Computed values of density of states near the Fermi level and maximum shift of a host atom for tin vacancies

For this report, the density of states near the Fermi level and maximum shift of a host atom of 15 tin vacancies were calculated with PBEsol using the unnamed code, and the results are collected in the following table.

```
crystal      crystal structure                                                defect  DOS within 0.4 eV of the Fermi level (states/eV per atom)  max. shift of a host atom (Å)
LaSn3               Cu3Au type                          Sn vacancy, cell of 31 atoms                                                      0.542                          0.074
SiSn9                      R3m            Sn vacancy (site 5 of 9), cell of 29 atoms                                                      0.307                          0.720
NaSn2                     C2/m            Sn vacancy (site 5 of 5), cell of 23 atoms                                                      0.294                          1.018
Si4Ge3Sn4C5                 Pm            Sn vacancy (site 1 of 4), cell of 31 atoms                                                      0.184                          0.329
CuAuSn2                   P3m1            Sn vacancy (site 2 of 6), cell of 35 atoms                                                      0.360                          0.055
La3Co4Sn13               Pm-3n           Sn vacancy (12-fold site), cell of 39 atoms                                                      0.399                          0.041
Fe3Sn                    Fm-3m                          Sn vacancy, cell of 31 atoms                                                      0.765                          0.882
SiGe7Sn2                    Cm           Sn vacancy (next to 4 Ge), cell of 29 atoms                                                      0.244                          0.618
Ge11Sn5                   Pmm2            Sn vacancy (site 1 of 3), cell of 31 atoms                                                      0.228                          0.589
Ge3Sn                     Fmm2                          Sn vacancy, cell of 31 atoms                                                      0.258                          0.545
SnC                        R3m            Sn vacancy (site 4 of 4), cell of 31 atoms                                                      0.220                          0.340
SiGeSn2                   P3m1  Sn vacancy (next to 1 Ge and 3 Sn), cell of 31 atoms                                                      0.271                          0.634
Si2GeSn                  P-6m2                          Sn vacancy, cell of 31 atoms                                                      0.231                          0.689
Zr3Sn                    Fm-3m                          Sn vacancy, cell of 31 atoms                                                      1.296                          0.194
Pt3Sn4                    R-3m            Sn vacancy (6-fold site), cell of 27 atoms                                                      0.364                          0.120
```

At 1.018 Å, the maximum shift of a host atom of the Sn vacancy in NaSn2 is the largest in the table, whereas the Sn vacancy in La3Co4Sn13 has the smallest maximum shift of a host atom, with 0.041 Å. For these crystals, the maximum shift of a host atom and the density of states near the Fermi level vary without any clear connection to each other.